### Computed values of density, mean nearest-neighbour distance and formation energy for crystals of space group F-43m that contain sulfur

For 13 crystals of space group F-43m that contain sulfur, the density, mean nearest-neighbour distance and formation energy were calculated with PBEsol, using VASP, and the results are collected in the following table. The column of mean atomic masses was derived from the formulas, not from the calculations.

| crystal | density (g/cm³) | mean nearest-neighbour distance (Å) | mean atomic mass (u) | formation energy (eV/atom) |
|---|---|---|---|---|
| CaSO4 | 1.5 | 1.595 | 23 | -2.205 |
| AlBSF4 | 3.0 | 1.816 | 21 | -1.751 |
| MgTi4ZnS8 | 3.5 | 2.351 | 38 | -1.322 |
| GaBSF4 | 3.7 | 1.831 | 27 | -1.695 |
| InBSBr4 | 3.9 | 2.528 | 68 | -0.005 |
| V4GaS8 | 4.0 | 2.275 | 41 | -0.994 |
| MgIn4CuS8 | 4.5 | 2.435 | 57 | -0.638 |
| In5CuS8 | 4.9 | 2.457 | 64 | -0.572 |
| In5AgS8 | 4.9 | 2.512 | 67 | -0.558 |
| LiLu4ScS8 | 5.2 | 2.500 | 72 | -1.964 |
| In5AuS8 | 5.4 | 2.505 | 73 | -0.524 |
| Cd8Te6SeS | 5.7 | 2.687 | 111 | -0.413 |
| ReTeS | 9.1 | 2.487 | 115 | -0.419 |

Crystals with a larger mean nearest-neighbour distance are generally found to have a higher mean atomic mass as well, although the trend is not followed in every case. If InBSBr4 is compared with ReTeS, the tendency is seen to be reversed. The mean nearest-neighbour distance of InBSBr4 (2.528 Å) is larger than that of ReTeS (2.487 Å), whereas its mean atomic mass (68 u) is lower than that of ReTeS (115 u).

It should be kept in mind that such calculations cannot establish whether every crystal listed can be made. Some are known only on paper.